# Computed Young's modulus and transverse speed of sound for crystals of space group Pmn2_1

Here we report calculated Young's modulus and transverse speed of sound for 10 crystals of space group Pmn2_1. All values come from PBEsol calculations run in Quantum ESPRESSO.

| crystal | Young's modulus (GPa) | transverse speed of sound (km/s) |
|---|---|---|
| AlInAs2 | 83.8 | 2.6 |
| FeSeS | 279.4 | 4.3 |
| GaHO2 | 256.6 | 4.4 |
| GaInS2 | 61.6 | 2.3 |
| Al2AsP | 105.1 | 3.7 |
| AlHO2 | 355.9 | 6.5 |
| InHO2 | 172.4 | 3.3 |
| NiPdSi2 | 184.9 | 3.2 |
| HgCdSe2 | 39.7 | 1.5 |
| Al2PN | 135.4 | 4.3 |

The Young's modulus ranges from 39.7 GPa for HgCdSe2 to 355.9 GPa for AlHO2. On the whole, the Young's modulus rises with the transverse speed of sound. Al2AsP and NiPdSi2 run against this pattern. Al2AsP has the higher transverse speed of sound (3.7 km/s vs. 3.2 km/s), and still its Young's modulus, 105.1 GPa, is lower than the 184.9 GPa found for NiPdSi2.